**Crystals with the bcc structure: lattice parameter a and density**

I calculated the lattice parameter a and density of 8 crystals with the bcc structure with PBE+rVV10L in VASP, and the table below lists the results.

```json
[
  {"crystal": "W", "a (Å)": 3.1783, "density (g/cm³)": 19.017},
  {"crystal": "Au", "a (Å)": 3.2804, "density (g/cm³)": 18.531},
  {"crystal": "Ta", "a (Å)": 3.3105, "density (g/cm³)": 16.563},
  {"crystal": "Pd", "a (Å)": 3.1200, "density (g/cm³)": 11.636},
  {"crystal": "Ag", "a (Å)": 3.2751, "density (g/cm³)": 10.198},
  {"crystal": "Mo", "a (Å)": 3.1522, "density (g/cm³)": 10.173},
  {"crystal": "Nb", "a (Å)": 3.3142, "density (g/cm³)": 8.476},
  {"crystal": "Ti", "a (Å)": 3.2412, "density (g/cm³)": 4.669}
]
```

The density ranges from 4.669 g/cm³ for Ti to 19.017 g/cm³ for W. In this set the density does not follow the lattice parameter a in any clear way. Ta and Nb are almost equal in lattice parameter a, at 3.3105 Å and 3.3142 Å. Their densities, 16.563 g/cm³ and 8.476 g/cm³, are not.